# Crystals that contain silicon: formation energy and volume per atom

For 8 crystals that contain silicon we computed the formation energy and volume per atom with PBE in CP2K, and the results are collected in the table. We list the mean atomic mass as well, but it is fixed by the formula and not computed in these runs.

| crystal | formation energy (eV/atom) | volume per atom (Å³) | mean atomic mass (u) |
|---|---|---|---|
| Si3Ge3Sn2 (Pm) | 0.1237 | 25.56 | 67 |
| VWSi2Ge2 (Cmmm) | -0.1658 | 14.23 | 73 |
| Si6Ge9Sn (P3m1) | 0.0643 | 23.22 | 59 |
| NbW3Si8 (C2/m) | -0.3312 | 13.92 | 72 |
| Si4GeSnP8 (Pm) | 0.1006 | 21.90 | 39 |
| TiCo6Si2Ge4 (P-6m2) | -0.2859 | 12.64 | 58 |
| NbVW2Si4Ge4 (Pmma) | -0.1819 | 14.68 | 76 |
| SiP2O7 (P2_1/c) | -2.1245 | 9.74 | 20 |

The volume per atom spans the range from 9.74 Å³ for SiP2O7 to 25.56 Å³ for Si3Ge3Sn2. A larger volume per atom is usually found in the crystals with a higher formation energy, although not in every case. The tendency does not hold for VWSi2Ge2 and NbVW2Si4Ge4. The formation energy of VWSi2Ge2 is higher, -0.1658 eV/atom compared with -0.1819 eV/atom, but its volume per atom, 14.23 Å³, is smaller than that of NbVW2Si4Ge4, 14.68 Å³. The 3 crystals that contain tin have a mean volume per atom of 23.56 Å³, the others one of 13.04 Å³.